Computed Fermi velocity and degree of spin polarisation near the Fermi level for a set of crystals that contain silver

For 10 crystals that contain silver, the Fermi velocity and degree of spin polarisation near the Fermi level were determined by calculation. The method was r2SCAN and the code was VASP 6.6.1. The calculations employ structures relaxed in advance with PBEsol. Unlike the other columns, the mean atomic mass is determined by the formula and not by calculation.

| crystal | structure | mean atomic mass (u) | mean Fermi velocity (×10⁵ m/s) | degree of spin polarisation (%) |
|---|---|---|---|---|
| AgRu | Cmmm | 104 | 6.268 | 4.0 |
| Co2AgIr | Pmm2 | 104 | 3.458 | 39.5 |
| CoCuAg2 | P2/m | 85 | 6.551 | 32.5 |
| AlCoAg2 | P3m1 | 75 | 5.970 | 12.7 |
| CoCuAg2 | Pmm2 | 85 | 6.127 | 29.3 |
| CoAg | P3m1 | 83 | 5.246 | 49.7 |
| Co2NiAg | R3m | 71 | 3.490 | 68.9 |
| CoAg | WC type | 83 | 5.703 | 47.3 |
| CoCuAg | Imm2 | 77 | 3.988 | 56.3 |
| CoCu2Ag | Pmm2 | 73 | 2.940 | 65.5 |

On the whole, the data show an inverse tendency, with a lower degree of spin polarisation near the Fermi level mostly found alongside a higher Fermi velocity. CoCuAg2 (P2/m) and AlCoAg2 run counter to this tendency. The Fermi velocity of CoCuAg2 (P2/m) (6.551 ×10⁵ m/s) exceeds that of AlCoAg2 (5.970 ×10⁵ m/s), whereas the degree of spin polarisation near the Fermi level of CoCuAg2 (P2/m) (32.5 %) is higher than that of AlCoAg2 (12.7 %).